# Table of band gap, bulk modulus and volume per atom for crystals that contain silver

Each of the 13 crystals that contain silver in the table was calculated with PBE in VASP 6.6.1, and the columns give the resulting band gap, bulk modulus and volume per atom.

| crystal | structure | band gap (eV) | bulk modulus (GPa) | volume per atom (Å³) |
|---|---|---|---|---|
| Na2AgSb | Cmcm | 0.628 | 25 | 26.8 |
| Na2AgAs | Cmcm | 0.707 | 29 | 23.4 |
| CsAgF2 | P4/mmm | 1.529 | 30 | 22.5 |
| Li2TlAg | Heusler | 0.000 | 34 | 18.1 |
| LiAgBrCl | P4/mmm | 1.071 | 35 | 21.9 |
| Na2InAgP2 | P-4m2 | 0.000 | 42 | 21.8 |
| AlAgSeS | R3m | 0.000 | 48 | 24.1 |
| Ag2O | Pn-3m | 0.000 | 70 | 18.5 |
| Ag3Hg | Cu3Au type | 0.000 | 81 | 18.9 |
| AlAg | P4/mmm | 0.000 | 87 | 17.1 |
| AlAg3 | Cu3Au type | 0.000 | 96 | 17.1 |
| AgAu | WC type | 0.000 | 112 | 17.9 |
| Co3Ag | Cu3Au type | 0.000 | 166 | 12.6 |

The highest bulk modulus in the table belongs to Co3Ag (166 GPa), the lowest to Na2AgSb (25 GPa). Crystals with a larger volume per atom mostly have a lower bulk modulus, though not without exception. Against this tendency, AlAgSeS combines a larger volume per atom than Li2TlAg (24.1 Å³ against 18.1 Å³) with a bulk modulus that is higher (48 GPa against 34 GPa). In volume per atom, Li2TlAg and AgAu are close, at 18.1 Å³ and 17.9 Å³, yet in bulk modulus they are well apart, at 34 GPa and 112 GPa. The mean bulk modulus is 32 GPa among the 3 crystals that contain sodium and 76 GPa among the others.